Listed below are the calculated density of states near the Fermi level and Fermi velocity of 15 crystals of three elements. All values come from LDA calculations carried out in VASP 6.6.1.

```
crystal                DOS within 0.2 eV of the Fermi level (states/eV per atom)  mean Fermi velocity (×10⁵ m/s)
Pt2RhIr (P3m1)                                                             1.409                            3.55
TiAlCo2 (P4/mmm)                                                           0.815                            2.60
TiNi2Pt (Heusler)                                                          0.705                            2.71
TiWSi2 (R-3m)                                                              0.582                            4.00
Ru2SbS (Pmm2)                                                              0.536                            3.62
TaVF (Cm)                                                                  0.513                            3.74
Hg2SeS (R-3m)                                                              0.477                            5.95
CdSiSb2 (P3m1)                                                             0.434                            4.30
AlCuAg (half-Heusler)                                                      0.371                           11.65
NbVN2 (P-6m2)                                                              0.310                            3.32
ZrHfN2 (R-3m)                                                              0.309                            8.78
InCu2Ag (F-43m)                                                            0.259                           13.06
AlCu2Ag (F-43m)                                                            0.258                           12.57
ZnSiAs2 (P3m1)                                                             0.211                            4.17
Tl2CO (P3m1)                                                               0.208                            4.93
```

In most cases, the crystals with a higher density of states near the Fermi level are those with a lower Fermi velocity. One exception concerns AlCuAg and ZnSiAs2. The density of states near the Fermi level is higher for AlCuAg (0.371 states/eV per atom) than for ZnSiAs2 (0.211 states/eV per atom), while the Fermi velocity of AlCuAg, at 11.65 ×10⁵ m/s, is higher than that of ZnSiAs2, at 4.17 ×10⁵ m/s. Of all crystals listed, Pt2RhIr has the highest density of states near the Fermi level (1.409 states/eV per atom), while Tl2CO has the lowest (0.208 states/eV per atom). For NbVN2 and ZrHfN2, the density of states near the Fermi level is nearly equal (0.310 states/eV per atom and 0.309 states/eV per atom), while the Fermi velocity differs markedly (3.32 ×10⁵ m/s and 8.78 ×10⁵ m/s).